Single layers that contain oxygen, calculated ionisation energy and electron affinity

This table contains 9 single layers that contain oxygen and their ionisation energy and electron affinity, each calculated with PBEsol in GPAW. Prior to these calculations, the structures were relaxed with PBE.

```
crystal	ionisation energy (eV)	electron affinity (eV)
MoO3	8.496	6.654
MgPbO2	4.540	2.117
CdSnO2	4.566	3.130
MgSnO2	5.096	2.892
Pb4S3O	3.962	3.009
MnPO3	6.674	5.398
Y2Se2O	4.735	4.691
IO3	8.082	6.217
MoBr2O2	6.956	5.600
```

Of the crystals listed, MoO3 has the highest ionisation energy (8.496 eV) and Pb4S3O the lowest ionisation energy (3.962 eV). As a rule, though with exceptions, the crystals with a higher ionisation energy also have a larger electron affinity. MgSnO2 and CdSnO2 run against this tendency: MgSnO2 has the higher ionisation energy (5.096 eV against 4.566 eV), yet its electron affinity is smaller (2.892 eV against 3.130 eV).